Each row gives the calculated minimum optical phonon frequency and elastic constant C13 of one of 14 crystals of space group P-6m2 (LDA, SIESTA).

| crystal | min. optical phonon at Γ (cm⁻¹) | C13 (GPa) |
|---|---|---|
| Sc3Hf | 75 | 43.14 |
| CdAgN | 52 | 55.05 |
| TaWS4 | 32 | 11.52 |
| PtMoTe4 | 30 | 32.46 |
| HfMoS4 | 27 | 13.75 |
| ZrWS4 | 25 | 13.01 |
| WPCl | 33 | 44.08 |
| Na6BiSb | 40 | 4.76 |
| GePbC2 | -294 | 15.27 |
| WPI | 39 | 38.15 |
| TiWSi2 | 162 | 158.55 |
| TaCo6W | 117 | 191.52 |
| HfWN2 | 136 | 185.67 |
| Au3Sn | 33 | 123.47 |

At the extremes of minimum optical phonon frequency stand TiWSi2 with 162 cm⁻¹ and GePbC2 with -294 cm⁻¹. In most pairs of crystals, the one with the higher elastic constant C13 also has the higher minimum optical phonon frequency. The trend fails for PtMoTe4 against Na6BiSb. With the higher elastic constant C13 (32.46 GPa against 4.76 GPa), PtMoTe4 has the lower minimum optical phonon frequency (30 cm⁻¹ against 40 cm⁻¹). Any negative phonon frequency in the table is an imaginary one, and its presence means that this form of the structure is not stable.